Values of density of states near the Fermi level, substitution energy and change in volume per atom across point defects in crystals that contain nickel

For this entry we calculated the density of states near the Fermi level, substitution energy and change in volume per atom of 6 point defects in crystals that contain nickel, using r2SCAN as implemented in the unnamed code.

<table>
<tr><th>crystal</th><th>crystal structure</th><th>defect</th><th>DOS within 0.4 eV of the Fermi level (states/eV per atom)</th><th>substitution energy (eV)</th><th>change in volume (%)</th></tr>
<tr><td>Ni</td><td>fcc</td><td>Rh-doped, cell of 27 atoms</td><td>1.2</td><td>0.09</td><td>1.514</td></tr>
<tr><td>In3Ni2</td><td>P-3m1</td><td>Cu-doped, cell of 30 atoms</td><td>0.3</td><td>0.36</td><td>0.550</td></tr>
<tr><td>Ni3Si</td><td>Cu3Au type</td><td>Bi-doped, cell of 32 atoms</td><td>0.6</td><td>3.26</td><td>3.804</td></tr>
<tr><td>NiSi2</td><td>fluorite</td><td>As-doped, cell of 24 atoms</td><td>0.3</td><td>4.60</td><td>5.167</td></tr>
<tr><td>ZnBe6Ni</td><td>R-3m</td><td>Fe-doped, cell of 32 atoms</td><td>0.2</td><td>0.39</td><td>1.629</td></tr>
<tr><td>AlNi</td><td>CsCl type</td><td>Mg-doped, cell of 32 atoms</td><td>0.4</td><td>2.12</td><td>2.497</td></tr>
</table>

No crystal in the table has a substitution energy above that of As-doped NiSi2 (4.60 eV) or below that of Rh-doped Ni (0.09 eV). Where the substitution energy is higher, the change in volume per atom is usually larger too. An exception to watch for is Cu-doped In3Ni2. Its substitution energy of 0.36 eV is above the 0.09 eV of Rh-doped Ni, and still its change in volume per atom (0.550 %) is smaller than that of Rh-doped Ni (1.514 %). All defects here are neutral. Their energies refer to atoms exchanged with the pure elements.